Calculations with LDA, run in SIESTA 5.4.2, provide the electron affinity, band gap and ionisation energy of the 7 films that contain zirconium in the table below. We use crystal structures that PBE relaxed beforehand.

```
crystal         crystal structure    film  electron affinity (eV)  band gap (eV)  ionisation energy (eV)
ZrCdSeC(11-20)               P3m1   8.0 Å                   3.844           0.84                   4.683
ZrSO(001)                   P2_13  11.5 Å                   3.181           1.82                   5.001
ZrTiPb2O6(010)               Amm2   4.0 Å                   3.587           1.44                   5.030
CaZrO3(100)                  Pnma   5.8 Å                   1.948           3.65                   5.600
ZrHfO4(010)                P2_1/m   7.2 Å                   2.710           3.48                   6.188
ZrO2(100)                  Pca2_1   8.0 Å                   3.788           3.54                   7.326
ZrSiO4(001)                I4_1/a   5.3 Å                   3.701           3.92                   7.621
```

Of all entries, ZrSiO4(001) has the highest ionisation energy, at 7.621 eV, and ZrCdSeC(11-20) the lowest ionisation energy, at 4.683 eV. In most cases, a crystal with a higher ionisation energy also shows a larger band gap. Compare ZrTiPb2O6(010) with ZrSO(001): the ionisation energy is 5.030 eV for ZrTiPb2O6(010) and 5.001 eV for ZrSO(001), while the band gap is 1.44 eV and 1.82 eV. So the crystal with the higher ionisation energy here has the smaller band gap.